Debye temperature, shear modulus, minimum optical phonon frequency and formation energy of crystals that contain hafnium

Calculated Debye temperature, shear modulus, minimum optical phonon frequency and formation energy are given for 9 crystals that contain hafnium. The calculations were done with PET-OMat-S in UPET.

| crystal | structure | elastic Debye temperature (K) | shear modulus (GPa) | min. optical phonon at Γ (cm⁻¹) | formation energy (eV/atom) |
|---|---|---|---|---|---|
| HfCu3 | P6_3/mmc | 219.73 | 26.65 | −53 | 0.013 |
| HfSn2N4 | Pm | 314.56 | 39.13 | 58 | −0.346 |
| HfNiSi | half-Heusler | 420.58 | 94.28 | 242 | −0.807 |
| Zr2HfNbSi4 | Pm | 477.49 | 95.62 | 127 | −0.819 |
| Hf3NbSi8 | C222 | 479.71 | 99.80 | 115 | −0.487 |
| Zr2Hf2NbN5 | Cm | 512.79 | 122.30 | 91 | −1.657 |
| ZrHf2TiN4 | I4/mmm | 541.83 | 136.40 | 110 | −1.784 |
| Hf2TaNbCN3 | P4mm | 497.40 | 141.88 | 90 | −1.236 |
| HfTi2C3 | P-3m1 | 675.53 | 162.07 | 155 | −0.877 |

On the whole, the Debye temperature is higher in crystals whose shear modulus is higher. The trend is not without exceptions. Against this tendency, the Debye temperature of Hf2TaNbCN3 (497.40 K) is lower than that of Zr2Hf2NbN5 (512.79 K), although Hf2TaNbCN3 has a higher shear modulus (141.88 GPa against 122.30 GPa).

Some phonon frequencies in the table are listed as negative. These are imaginary frequencies, and they show that the structure is unstable in this form.